For 15 crystals of three elements, this entry gives elastic constant C12 and volume per atom as obtained from PET-OMat-S calculations in UPET 0.3.1.

| crystal | C12 (GPa) | volume per atom (Å³) |
|---|---|---|
| HgZnTe2 (P-4m2) | 17 | 33.06 |
| Sn4SeS7 (R3m) | 19 | 24.67 |
| MgCuBi (P4/nmm) | 27 | 21.67 |
| Al2GaAs3 (P3m1) | 38 | 23.63 |
| Li2CrF6 (P4_2/mnm) | 44 | 10.84 |
| Zr6ZnNi (Pm-3) | 58 | 20.25 |
| MnRu3Ge4 (R3) | 107 | 14.46 |
| Ni3SeS (R32) | 108 | 14.25 |
| Ni2PdPt (P4mm) | 136 | 13.19 |
| Al2CuRh (Heusler) | 138 | 13.45 |
| NiCu6Pt (P4/mmm) | 138 | 12.18 |
| B3AsN4 (P-43m) | 156 | 7.84 |
| Al5B2N7 (R3m) | 190 | 9.35 |
| VCrN2 (P4/mmm) | 238 | 8.76 |
| TaAl6W (P-6m2) | 424 | 15.85 |

Crystals with a higher elastic constant C12 tend to have a smaller volume per atom. TaAl6W runs against this tendency: its elastic constant C12 of 424 GPa is higher than that of Li2CrF6 (44 GPa), yet its volume per atom, 15.85 Å³, is larger than the 10.84 Å³ of Li2CrF6. Between B3AsN4, at 7.84 Å³, and HgZnTe2, at 33.06 Å³, lie all other volumes per atom of the table.